Values of surface energy and mean nearest-neighbour distance for films with (001) faces

The table lists 14 films with (001) faces together with their surface energy and mean nearest-neighbour distance. All values were calculated with PET-MAD-S 1.6 in UPET.

| crystal | crystal structure | film | surface energy (J/m²) | mean nearest-neighbour distance (Å) |
|---|---|---|---|---|
| PbS(001) | rock salt | 14.7 Å | 0.27 | 2.841 |
| TaAg(001) | P4/nmm | 12.1 Å | 4.50 | 2.804 |
| Ag2Pt3(001) | C2/m | 13.5 Å | 1.34 | 2.749 |
| IrW(001) | Pmma | 9.7 Å | 2.78 | 2.696 |
| SnTeS(001) | F-43m | 16.9 Å | 0.23 | 2.681 |
| Cu2Rh(001) | I4/mmm | 10.9 Å | 1.82 | 2.542 |
| WMo2Si6(001) | C222 | 13.2 Å | 1.76 | 2.518 |
| IrS2(001) | Pa-3 | 8.5 Å | 0.75 | 2.322 |
| SiP2(001) | Pa-3 | 8.5 Å | 0.59 | 2.207 |
| ScN(001) | rock salt | 13.5 Å | 1.47 | 2.203 |
| TaNb2CN2(001) | Immm | 14.2 Å | 1.83 | 2.150 |
| TiN(001) | rock salt | 6.3 Å | 1.33 | 2.059 |
| LaNbO4(001) | I4_1/a | 8.8 Å | 0.81 | 1.954 |
| GeO2(001) | rutile | 5.8 Å | 1.27 | 1.786 |

The surface energy is highest for TaAg(001) (4.50 J/m²) and lowest for SnTeS(001) (0.23 J/m²). Knowing the surface energy of a crystal here tells us little about its mean nearest-neighbour distance. The two are not clearly related.